Computed net spin moment per atom and surface energy for films that contain copper

Calculated values of net spin moment per atom and surface energy are given below for 12 films that contain copper. All calculations were performed with PBE in Quantum ESPRESSO 7.5.

| crystal | crystal structure | film | net moment per atom (μB) | surface energy (J/m²) |
|---|---|---|---|---|
| MnCuSe2(11-20) | R-3m | 5.6 Å | 1.0 | 0.611 |
| CuRh2(101) | I4/mcm | 7.3 Å | 0.0 | 1.251 |
| CoCuAg(010) | P2_1/m | 4.0 Å | 0.6 | 1.302 |
| MnCu(11-20) | R-3m | 7.7 Å | 1.7 | 1.549 |
| Ti3Al2Cu(001) | P2/m | 20.4 Å | 0.1 | 1.750 |
| Ni2Cu5(11-20) | R-3m | 6.3 Å | 0.1 | 1.787 |
| Fe2CoCu(110) | Pmmm | 4.2 Å | 1.9 | 1.921 |
| Fe2NiCu(110) | P4/mmm | 3.6 Å | 1.7 | 2.025 |
| Al2CoCuRu2(100) | Cmmm | 4.1 Å | 0.5 | 2.048 |
| CoNi2Cu(110) | P4mm | 3.5 Å | 0.8 | 2.066 |
| Co2Cu(110) | I4/mmm | 3.6 Å | 1.2 | 2.082 |
| VCoCu(100) | I4mm | 6.0 Å | 0.4 | 2.477 |

Of the listed crystals, Fe2CoCu(110) has the largest net spin moment per atom, at 1.9 μB, and CuRh2(101) the smallest, at 0.0 μB. In these data, the surface energy gives no clear indication of the net spin moment per atom.